**Crystals of three elements compared by maximum zone-centre phonon frequency without LO shift and band gap**

The table lists maximum zone-centre phonon frequency without LO shift and band gap for 9 crystals of three elements, calculated with PBE in Quantum ESPRESSO.

| crystal | structure | max. phonon at Γ, no LO shift (cm⁻¹) | band gap (eV) |
|---|---|---|---|
| MgTlH3 | cubic perovskite | 1106 | 0.93 |
| HfPbO4 | P-4m2 | 607 | 0.34 |
| ZrMoN2 | P-6m2 | 524 | 0.00 |
| RuMoN2 | P-3m1 | 506 | 0.00 |
| YClO | P4/nmm | 504 | 5.13 |
| KCuO | half-Heusler | 274 | 0.00 |
| Ga2CdTe4 | I-4 | 204 | 1.05 |
| PbBrCl | P4/nmm | 160 | 2.72 |
| AuPdSn | I4/mmm | 159 | 0.00 |

In this table, the band gap and the maximum zone-centre phonon frequency without LO shift are not related in any clear way.